Listed below are 15 crystals that contain cadmium. Their volume per atom, density and band gap were calculated in VASP with r2SCAN+D4. Mean atomic mass follows from the formula, not from the calculations.

| crystal | structure | volume per atom (Å³) | density (g/cm³) | band gap (eV) | mean atomic mass (u) |
|---|---|---|---|---|---|
| CdCl2 | R-3m | 24.9 | 4.1 | 4.1 | 61.1 |
| KCdF3 | cubic perovskite | 16.9 | 4.1 | 3.8 | 41.7 |
| CaCdI4 | P2/m | 38.9 | 4.7 | 2.8 | 110.0 |
| KCdCO3F | P-6m2 | 13.9 | 3.9 | 2.7 | 32.9 |
| RbCdCO3F | P-6m2 | 14.5 | 4.5 | 2.4 | 39.6 |
| CsCdCO3F | P-6m2 | 15.7 | 4.9 | 2.1 | 46.3 |
| CdZnS2 | P3m1 | 22.2 | 4.5 | 1.9 | 60.5 |
| ZnCdTe2 | P3m1 | 31.5 | 5.7 | 1.3 | 108.2 |
| ZnCdTe2 | R3m | 31.4 | 5.7 | 1.3 | 108.2 |
| ZnCdSe2 | P3m1 | 25.5 | 5.5 | 1.2 | 83.9 |
| Cd6Te5Se | P31m | 33.8 | 5.7 | 1.1 | 116.0 |
| Zn2Cd2Te3Se | R3m | 29.9 | 5.7 | 1.0 | 102.2 |
| Cd2TeSe | R3m | 31.7 | 5.7 | 0.7 | 107.8 |
| MgCdHg2Te3S | Pm | 31.9 | 6.2 | 0.4 | 119.1 |
| ZnCdO2 | P4/mmm | 11.6 | 7.5 | 0.0 | 52.4 |

On the whole, the higher the mean atomic mass, the larger the volume per atom. MgCdHg2Te3S and CaCdI4 go against this. MgCdHg2Te3S has the higher mean atomic mass (119.1 u against 110.0 u) but a smaller volume per atom (31.9 Å³ against 38.9 Å³). The largest volume per atom belongs to CaCdI4 at 38.9 Å³, the smallest volume per atom to ZnCdO2 at 11.6 Å³.